The table below gives the minimum direct gap, mean nearest-neighbour distance and density of 6 crystals that contain magnesium, calculated with RPBE+D3 in GPAW. The mean atomic mass in the table is not a calculated result. It follows directly from the chemical formula.

| crystal | structure | minimum direct gap (eV) | mean nearest-neighbour distance (Å) | density (g/cm³) | mean atomic mass (u) |
|---|---|---|---|---|---|
| Mg2PCl | P3m1 | 1.866 | 2.50 | 2.206 | 28.8 |
| Mg2PBr | P3m1 | 1.934 | 2.57 | 2.884 | 39.9 |
| MgHgI4 | P-4m2 | 1.877 | 2.82 | 4.803 | 122.1 |
| MgS | rock salt | 3.947 | 2.60 | 2.677 | 28.2 |
| Mg2PI | P3m1 | 2.256 | 2.65 | 3.405 | 51.6 |
| Mg2SeS | P-4m2 | 3.058 | 2.48 | 2.741 | 39.9 |

Of all the crystals listed, MgHgI4 has the largest mean nearest-neighbour distance (2.82 Å) and Mg2SeS the smallest (2.48 Å). In most cases, going to a crystal with a higher density also brings a larger mean nearest-neighbour distance. The tendency does not hold everywhere. Take Mg2PBr and MgS: Mg2PBr has the higher density, 2.884 g/cm³ against 2.677 g/cm³, but its mean nearest-neighbour distance of 2.57 Å is smaller than the 2.60 Å of MgS. Going down a group changes one element at a time in Mg2PCl 2.50 Å, Mg2PBr 2.57 Å, Mg2PI 2.65 Å, and the mean nearest-neighbour distance increases at every step.